For this entry we calculated the distance to the site's neighbours, maximum gap near the Fermi level and change in volume per atom of 9 point defects in crystals that contain titanium, using PBE as implemented in Quantum ESPRESSO 7.5.

| crystal | crystal structure | defect | mean distance to neighbours (Å) | max. gap near the Fermi level (eV) | change in volume (%) |
|---|---|---|---|---|---|
| SrTiO3 | cubic perovskite | 12.5% Bi | 2.128 | 0.5 | 4.52 |
| TiNiSn | I-4m2 | 25% Nb, +0.75% biaxial strain in the (001) plane | 2.573 | 0.6 | 0.39 |
| TiSiC2 | P3m1 | Sc-doped, cell of 36 atoms | 2.182 | 0.7 | 1.09 |
| Ba2ZrTiO6 | Fm-3m | 8.33% N | 2.108 | 1.2 | 1.23 |
| TiSiO4 | Pnc2 | V-doped, cell of 24 atoms | 1.942 | 1.3 | -0.62 |
| ZrTiO4 | I-4m2 | 11.1% Pd | 2.040 | 1.4 | 0.44 |
| PbTiO3 | I4/m | 25% V | 1.882 | 1.6 | -0.96 |
| SrCaTi2O6 | I-42m | Pb-doped, cell of 40 atoms | 2.793 | 2.1 | 0.35 |
| TiO2 | Pnma | Cl-doped, cell of 24 atoms | 2.421 | 2.8 | 0.14 |

No crystal in the table has a maximum gap near the Fermi level above that of Cl-doped TiO2 (2.8 eV) or below that of SrTiO3 with 12.5% Bi (0.5 eV). On the whole, the maximum gap near the Fermi level goes down as the change in volume per atom goes up. Expect some exceptions. An exception to watch for is Ba2ZrTiO6 with 8.33% N. Its change in volume per atom of 1.23 % is above the 0.39 % of TiNiSn with 25% Nb, and still its maximum gap near the Fermi level (1.2 eV) is larger than that of TiNiSn with 25% Nb (0.6 eV). Another case is Pb-doped SrCaTi2O6 against V-doped TiSiO4. With 0.35 %, Pb-doped SrCaTi2O6 has a larger change in volume per atom than V-doped TiSiO4 with -0.62 %, and still the maximum gap near the Fermi level of Pb-doped SrCaTi2O6, 2.1 eV, is larger than that of V-doped TiSiO4, 1.3 eV.